We ran PBEsol in GPAW on 6 films that contain aluminium. What came out is the work function and density of states near the Fermi level you see in the table. Structures first, then these numbers. The structures were relaxed with LDA.

```
crystal	crystal structure	film	work function (eV)	DOS within 0.2 eV of the Fermi level (states/eV per atom)
AlFe2Co3(110)	–	12 Å, Al at the surface	4.7	0.685
AlCo(110)	CsCl type	9.9 Å	5.0	0.565
NbAlRu2(110)	Heusler	8.6 Å	4.6	0.563
Al5Cu(001)	–	13 Å, Al at the surface	4.2	0.379
Al8Co3(100)	C2/m	12.1 Å	4.1	0.378
Al2GaAsN2(100)	I-4m2	5.1 Å	4.0	0.146
```

- For the work function, the two ends are AlCo(110) at 5.0 eV and Al2GaAsN2(100) at 4.0 eV.
- Now compare the work function with the density of states near the Fermi level. A larger work function mostly comes with a higher density of states near the Fermi level.
- The trend isn't perfect. Compare AlCo(110) with AlFe2Co3(110). Work function: 5.0 eV and 4.7 eV. Density of states near the Fermi level: 0.565 states/eV per atom and 0.685 states/eV per atom. So AlCo(110) has the larger work function, but its density of states near the Fermi level is lower.
- Mean work function: 4.6 eV for the 3 crystals that contain cobalt, 4.3 eV for the others.